Computed change in volume per atom, density of states near the Fermi level and distance to the site's neighbours of selected point defects in crystals that contain scandium

The change in volume per atom, density of states near the Fermi level and distance to the site's neighbours of 7 point defects in crystals that contain scandium are given in the table below. None of these values is measured: each was calculated with r2SCAN in VASP 6.6.1.

```
crystal    crystal structure                      defect  change in volume (%)  DOS within 0.4 eV of the Fermi level (states/eV per atom)  mean distance to neighbours (Å)
ScTaN2              P6_3/mmc   C-doped, cell of 32 atoms                   0.6                                                       0.14                           2.2075
ScRu               CsCl type  Ta-doped, cell of 32 atoms                  -0.3                                                       0.75                           2.6995
ScInCu2              Heusler  Pb-doped, cell of 32 atoms                   0.8                                                       0.30                           2.8306
ScAl3             Cu3Au type                    6.25% Ti                  -0.6                                                       0.30                           2.8462
Ca2Sc2P2C              P-6m2                      25% Ge                   1.6                                                       0.20                           3.0017
ScOs2               P6_3/mmc                    8.33% Zr                   0.1                                                       0.85                           3.0829
La3Sc                   Imm2                      20% Hf                  -1.3                                                       1.54                           3.5397
```

- Looking at the change in volume per atom, the two ends of the range are Ca2Sc2P2C with 25% Ge at 1.6 % and La3Sc with 20% Hf at -1.3 %.
- The data suggest that the density of states near the Fermi level tends to decrease as the change in volume per atom increases, even if not every crystal follows this.
- One exception concerns ScOs2 with 8.33% Zr and ScAl3 with 6.25% Ti. The change in volume per atom is larger for ScOs2 with 8.33% Zr (0.1 %) than for ScAl3 with 6.25% Ti (-0.6 %), while the density of states near the Fermi level of ScOs2 with 8.33% Zr, at 0.85 states/eV per atom, is higher than that of ScAl3 with 6.25% Ti, at 0.30 states/eV per atom.